### Computed densities of states near the Fermi level for crystals of space group P-6m2

Take 13 crystals of space group P-6m2. Their densities of states near the Fermi level, as listed below, were obtained from r2SCAN+rVV10 calculations in VASP 6.6.1. The geometries were fixed in advance. They had been relaxed with rVV10. Keep in mind that the mean atomic mass is not computed. It is fixed by the formula.

| crystal | DOS within 0.2 eV of the Fermi level (states/eV per atom) | mean atomic mass (u) |
|---|---|---|
| ScBN2 | 0.32 | 20.9 |
| B3SbN4 | 0.29 | 26.3 |
| BSbN2 | 0.39 | 40.1 |
| NbSbS4 | 0.69 | 57.2 |
| CrReS4 | 0.64 | 61.1 |
| NbWS4 | 0.44 | 67.5 |
| WMoP2Cl2 | 0.72 | 68.8 |
| TaSbS4 | 0.60 | 71.8 |
| CdGeSe2 | 0.48 | 85.7 |
| NbWSe4 | 0.46 | 98.8 |
| HgGeSe2 | 0.31 | 107.8 |
| NbMoTe4 | 0.53 | 116.5 |
| NbWTe4 | 0.53 | 131.2 |

- In the table, WMoP2Cl2 has the highest density of states near the Fermi level. That value is 0.72 states/eV per atom. At the other end sits B3SbN4, with 0.29 states/eV per atom.
- Does the mean atomic mass follow the density of states near the Fermi level? In this table, not in any clear way.
- Look at the 3 crystals that contain boron. On average their density of states near the Fermi level is 0.33 states/eV per atom. For the rest it is 0.54 states/eV per atom.
- In the series NbWS4 0.44 states/eV per atom, NbWSe4 0.46 states/eV per atom, NbWTe4 0.53 states/eV per atom, one element is swapped for the next one down its group. Each swap raises the density of states near the Fermi level.